The following table gives calculated values of mean nearest-neighbour distance and density for 12 crystals of space group R3c. The calculations were carried out in SevenNet at the SevenNet-0 level. The mean atomic mass listed for each crystal follows from its formula alone and does not come from the calculations.

```
crystal  mean nearest-neighbour distance (Å)  mean atomic mass (u)  density (g/cm³)
GaInS3                                 2.353                    56            4.342
TiVO3                                  1.935                    29            4.488
ZrMnO3                                 2.087                    39            5.079
YScO3                                  2.113                    36            4.555
LuAlO3                                 1.949                    50            8.046
NaNbO3                                 2.014                    33            4.328
ScAlO3                                 1.925                    24            3.959
SnPbO3                                 2.182                    75            8.789
NaTaO3                                 2.059                    50            6.833
FeSbSe3                                2.511                    83            6.473
MgSiO3                                 1.814                    20            3.867
BiFeO3                                 2.060                    63            8.029
```

The mean nearest-neighbour distance spans a range from 1.814 Å for MgSiO3 up to 2.511 Å for FeSbSe3. Crystals with a larger mean nearest-neighbour distance tend to have a higher mean atomic mass as well, although the trend is not strict. Not all crystals follow the trend, as YScO3 and LuAlO3 show. The mean nearest-neighbour distance is larger for YScO3 (2.113 Å versus 1.949 Å), but the mean atomic mass of YScO3, 36 u, is lower than that of LuAlO3, 50 u.